This table gives calculated net spin moment per atom, density and Fermi velocity for 8 crystals that contain palladium. All values come from PW91 calculations that we run in VASP.

```
crystal  structure  net moment per atom (μB)  density (g/cm³)  mean Fermi velocity (×10⁵ m/s)
FePd          R-3m                      1.60             9.67                            3.68
CoPd          R-3m                      1.06            10.25                            3.35
CoPd       WC type                      1.10            10.24                            3.16
Co3Pd       P4/mmm                      1.34             9.71                            2.87
NiPd          R-3m                      0.50            10.24                            2.75
FePd     CsCl type                      1.68             9.51                            2.70
CoPd     CsCl type                      1.11            10.15                            2.35
Ni3Pd       P4/mmm                      0.52             9.68                            2.29
```

The largest net spin moment per atom we find is that of FePd (CsCl type), 1.68 μB, and the smallest net spin moment per atom is that of NiPd, 0.50 μB. Crystals with a larger net spin moment per atom tend to have a lower density. CoPd (WC type) does not follow this trend. Its net spin moment per atom is larger than that of Ni3Pd (1.10 μB against 0.52 μB), but its density is higher (10.24 g/cm³ against 9.68 g/cm³).